This table lists 17 crystals of space group P4/mmm. For each one it gives the mean nearest-neighbour distance and density. All values were calculated with SevenNet-0 in SevenNet.

```
crystal      mean nearest-neighbour distance (Å)  density (g/cm³)
Th2SiGeTe2                                  3.08            8.373
Cd2Sn2TeSe3                                 2.97            6.384
KBiS2                                       2.90            4.924
Ta6PdPt                                     2.83           16.414
CoPd                                        2.65           10.233
K2SnPbF6                                    2.56            3.933
AlNi6Ru                                     2.52            8.748
Ba2CeZrO6                                   2.33            6.006
CsLaSn2O6                                   2.24            7.005
Sr2TaSbO6                                   2.22            6.504
BaNaNb2O6                                   2.21            5.389
Ba3ZrTi2O9                                  2.19            5.897
Ba2TaRuO6                                   2.17            7.804
Sr2ZrTiO6                                   2.17            5.039
CsLaGe2O6                                   2.12            6.943
Pr2VCrO6                                    2.12            6.546
CsLaSi2O6                                   2.03            6.450
```

What about the mean nearest-neighbour distance and the density? In this table I don't see a clear link between them. Mean density: 10.241 g/cm³ for the 3 crystals that contain tantalum, 6.562 g/cm³ for the others.